# Calculated maximum gap near the Fermi level and maximum atomic spin moment for point defects in crystals that contain aluminium

Below are the maximum gap near the Fermi level and maximum atomic spin moment of 12 point defects in crystals that contain aluminium. All values were calculated with PBEsol using GPAW.

```json
[
  {"crystal": "ScAlIn2O6", "crystal structure": "R3", "defect": "12.5% Ge", "max. gap near the Fermi level (eV)": 2.23, "max. spin moment of an atom (μB)": 0.22},
  {"crystal": "AlInAsP", "crystal structure": "Pmm2", "defect": "As vacancy, cell of 31 atoms", "max. gap near the Fermi level (eV)": 0.32, "max. spin moment of an atom (μB)": 0.05},
  {"crystal": "AlBP2", "crystal structure": "–", "defect": "Si-doped, sheet, cell of 32 atoms", "max. gap near the Fermi level (eV)": 1.34, "max. spin moment of an atom (μB)": 0.12},
  {"crystal": "ScAl3O6", "crystal structure": "R3", "defect": "Ti-doped, cell of 40 atoms", "max. gap near the Fermi level (eV)": 4.03, "max. spin moment of an atom (μB)": 0.77},
  {"crystal": "Al4AsP3", "crystal structure": "R3m", "defect": "As interstitial, cell of 49 atoms", "max. gap near the Fermi level (eV)": 0.22, "max. spin moment of an atom (μB)": 0.19},
  {"crystal": "HfTiAl4O10", "crystal structure": "Amm2", "defect": "Ti interstitial, cell of 49 atoms", "max. gap near the Fermi level (eV)": 2.65, "max. spin moment of an atom (μB)": 0.46},
  {"crystal": "AlBN2", "crystal structure": "Pm", "defect": "B vacancy, cell of 31 atoms", "max. gap near the Fermi level (eV)": 1.60, "max. spin moment of an atom (μB)": 0.12},
  {"crystal": "ZnAlInO4", "crystal structure": "Imma", "defect": "Zn vacancy, cell of 27 atoms", "max. gap near the Fermi level (eV)": 1.88, "max. spin moment of an atom (μB)": 0.31},
  {"crystal": "AlB3N4", "crystal structure": "Amm2", "defect": "B vacancy (site 1 of 2), cell of 47 atoms", "max. gap near the Fermi level (eV)": 2.51, "max. spin moment of an atom (μB)": 0.25},
  {"crystal": "AlN", "crystal structure": "wurtzite", "defect": "5.56% C, −0.5% biaxial strain in the (0001) plane", "max. gap near the Fermi level (eV)": 3.59, "max. spin moment of an atom (μB)": 0.18},
  {"crystal": "ScAlO3", "crystal structure": "R32", "defect": "Ti-doped, cell of 40 atoms", "max. gap near the Fermi level (eV)": 3.36, "max. spin moment of an atom (μB)": 0.62},
  {"crystal": "AlCl3", "crystal structure": "–", "defect": "4.17% Se, sheet", "max. gap near the Fermi level (eV)": 3.71, "max. spin moment of an atom (μB)": 0.38}
]
```

The table shows a tendency for a larger maximum gap near the Fermi level to go along with a larger maximum atomic spin moment. Compared with the Zn vacancy in ZnAlInO4, AlN with 5.56% C has the larger maximum gap near the Fermi level (3.59 eV against 1.88 eV), yet its maximum atomic spin moment, at 0.18 μB against 0.31 μB, is smaller. The 3 crystals that contain phosphorus have a mean maximum gap near the Fermi level of 0.63 eV, the others one of 2.84 eV. Of all entries, Ti-doped ScAl3O6 has the largest maximum gap near the Fermi level, at 4.03 eV, and the As interstitial in Al4AsP3 the smallest, at 0.22 eV.